### Mean nearest-neighbour distance, formation energy and band gap of crystals of space group Cc that contain tellurium

We calculated the mean nearest-neighbour distance, formation energy and band gap for 14 crystals of space group Cc that contain tellurium, using PBEsol in VASP, and collected the results in the table that follows. The mean atomic mass isn't a result of the calculations. It follows directly from the formula.

<table>
<tr><th>crystal</th><th>mean nearest-neighbour distance (Å)</th><th>formation energy (eV/atom)</th><th>mean atomic mass (u)</th><th>band gap (eV)</th></tr>
<tr><td>BiSbTe3</td><td>2.937</td><td>-0.055</td><td>142.7</td><td>0.00</td></tr>
<tr><td>Cs4SnTeS3</td><td>2.916</td><td>-0.956</td><td>97.1</td><td>1.66</td></tr>
<tr><td>Ca2MgTe3</td><td>2.873</td><td>-1.153</td><td>81.2</td><td>2.74</td></tr>
<tr><td>Ag2PbTe3</td><td>2.745</td><td>-0.011</td><td>134.3</td><td>0.00</td></tr>
<tr><td>Ag2SnTe3</td><td>2.733</td><td>-0.077</td><td>119.5</td><td>0.00</td></tr>
<tr><td>Cd4Te3Se</td><td>2.727</td><td>-0.411</td><td>113.9</td><td>0.48</td></tr>
<tr><td>Ag2GeTe3</td><td>2.649</td><td>-0.021</td><td>111.9</td><td>0.00</td></tr>
<tr><td>Al2Te3</td><td>2.597</td><td>-0.369</td><td>87.4</td><td>1.24</td></tr>
<tr><td>Ag2SiTe3</td><td>2.590</td><td>-0.024</td><td>104.4</td><td>0.23</td></tr>
<tr><td>MgZnTeSe</td><td>2.532</td><td>-0.755</td><td>74.1</td><td>1.71</td></tr>
<tr><td>GaAgTeSe</td><td>2.528</td><td>-0.311</td><td>96.0</td><td>0.22</td></tr>
<tr><td>Li3TaTe2Se2</td><td>2.517</td><td>-0.783</td><td>76.9</td><td>1.97</td></tr>
<tr><td>InCuTeS</td><td>2.405</td><td>-0.348</td><td>84.5</td><td>0.16</td></tr>
<tr><td>GaBTeO2</td><td>1.769</td><td>-1.202</td><td>48.0</td><td>0.98</td></tr>
</table>

Looking across the table, a larger mean nearest-neighbour distance tends to come with a higher mean atomic mass. The tendency does not hold for every pair. Ca2MgTe3 has the larger mean nearest-neighbour distance (2.873 Å against 2.590 Å for Ag2SiTe3), yet its mean atomic mass of 81.2 u is lower than that of Ag2SiTe3, at 104.4 u.

In Ag2SiTe3 2.590 Å, Ag2GeTe3 2.649 Å, Ag2SnTe3 2.733 Å, Ag2PbTe3 2.745 Å, one element steps down its group while the rest stay put, and each step raises the mean nearest-neighbour distance. BiSbTe3 and Cs4SnTeS3 have nearly the same mean nearest-neighbour distance, 2.937 Å and 2.916 Å, yet their mean atomic masses are clearly apart, at 142.7 u and 97.1 u.